We now look at 9 crystals that contain selenium. Their density and density of states near the Fermi level, as given below, come from rVV10 calculations carried out in Quantum ESPRESSO 7.5. The mean atomic mass follows from the formula and does not depend on the calculations.

```
crystal       structure  density (g/cm³)  mean atomic mass (u)  DOS within 0.2 eV of the Fermi level (states/eV per atom)
PbSe          NiAs type            7.858                143.09                                                        0.0
Ge2Pb2Te3Se3         Cm            6.626                117.94                                                        0.6
IrOsSe4            P2/m            9.143                116.39                                                        1.0
ZrHfTe2Se2         P2/m            6.544                113.81                                                        0.2
Cd3SnTe2Se2          Pm            6.531                108.64                                                        0.3
InSe          rock salt            6.093                 96.90                                                        0.5
Ge2BiSbSe5         P3m1            5.905                 96.76                                                        0.1
Sc2GeSe4            R3m            4.569                 68.35                                                        0.1
Mo2SeS3            P3m1            5.361                 61.18                                                        0.4
```

The highest density in the table belongs to IrOsSe4 (9.143 g/cm³). The lowest density belongs to Sc2GeSe4 (4.569 g/cm³). There is a general tendency for the density to be higher in crystals whose mean atomic mass is higher. Not every pair follows this. Although PbSe has a higher mean atomic mass than IrOsSe4 (143.09 u against 116.39 u), its density is lower (7.858 g/cm³ against 9.143 g/cm³). Why is PbSe less dense than IrOsSe4 when its atoms are heavier? Density is the mean atomic mass over the volume per atom, and the volume per atom of PbSe is 30.24 Å³, against 21.14 Å³ for IrOsSe4. The larger volume fully accounts for the lower density. Ge2Pb2Te3Se3 and IrOsSe4 have nearly the same mean atomic mass (117.94 u and 116.39 u), yet their values of density differ clearly: 6.626 g/cm³ against 9.143 g/cm³.